**Results for crystals that contain zinc: bulk modulus, effective hole mass, volume per atom and Young's modulus**

Calculations with vdW-DF-cx in SIESTA give the bulk modulus, effective hole mass, volume per atom and Young's modulus of 6 crystals that contain zinc, collected in the table.

| crystal | structure | bulk modulus (GPa) | hole mass (mₑ) | volume per atom (Å³) | Young's modulus (GPa) |
|---|---|---|---|---|---|
| MgZnSe2 | P3m1 | 51 | 0.37 | 25.20 | 46 |
| MgZn4Se2S3 | R3m | 63 | 0.37 | 22.06 | 62 |
| Zn4TeSe3 | P-43m | 59 | 0.21 | 24.78 | 60 |
| CaZnTe2 | R-3m | 51 | 0.36 | 27.81 | 56 |
| ZnO | P4_2/mnm | 140 | 0.45 | 12.62 | 105 |
| Zn4Te3Se | P-43m | 56 | 0.19 | 27.70 | 62 |

The effective hole mass spans from 0.19 mₑ for Zn4Te3Se to 0.45 mₑ for ZnO. In most cases, the effective hole mass is smaller where the volume per atom is larger.

The trend does not hold for MgZnSe2 and Zn4TeSe3. Although the volume per atom of MgZnSe2 is larger (25.20 Å³ versus 24.78 Å³), its effective hole mass, 0.37 mₑ, is larger than that of Zn4TeSe3, 0.21 mₑ. Although CaZnTe2 and Zn4Te3Se share almost the same volume per atom (27.81 Å³, 27.70 Å³), their effective hole masses differ clearly, at 0.36 mₑ and 0.19 mₑ. The 3 crystals that contain tellurium have a mean effective hole mass of 0.25 mₑ, the others one of 0.40 mₑ.